Listed here are 17 crystals of space group R3m and their maximum zone-centre phonon frequency without LO shift and mean nearest-neighbour distance, each value calculated by CP2K with LDA.

```
crystal     max. phonon at Γ, no LO shift (cm⁻¹)  mean nearest-neighbour distance (Å)
Si3C                                      726.11                               1.9990
InBAs2                                    630.27                               2.2067
GaBSbAs                                   619.26                               2.2046
GeSn2C                                    542.11                               2.2826
Si3Ge                                     502.34                               2.3415
MoS2                                      471.15                               2.3857
SiPbAs2                                   447.74                               2.4288
Al2SbP                                    420.22                               2.4291
ZnSiGe2Te2                                384.83                               2.4616
CuBiNCl                                   369.68                               2.3362
BiSb3S6                                   283.83                               2.7144
Ga2TeSe2                                  233.91                               2.6022
CuBiTe2                                   205.36                               2.6712
Hg2AsI                                    201.19                               2.6556
Bi2Te2S                                   199.21                               2.9575
InTlSe3                                   172.87                               2.7345
AgBiSbI                                   155.22                               2.9350
```

- On the whole, mean nearest-neighbour distance runs against maximum zone-centre phonon frequency without LO shift: the higher the maximum zone-centre phonon frequency without LO shift, the smaller the mean nearest-neighbour distance, with exceptions.
- Compare SiPbAs2 and CuBiNCl. SiPbAs2 has a higher maximum zone-centre phonon frequency without LO shift (447.74 cm⁻¹ vs 369.68 cm⁻¹), but its mean nearest-neighbour distance is larger: 2.4288 Å vs 2.3362 Å.
- Mean maximum zone-centre phonon frequency without LO shift: 242.66 cm⁻¹ for the 5 crystals that contain bismuth, 446.00 cm⁻¹ for the others.
- Of all entries, Si3C has the highest maximum zone-centre phonon frequency without LO shift, 726.11 cm⁻¹, and AgBiSbI the lowest maximum zone-centre phonon frequency without LO shift, 155.22 cm⁻¹.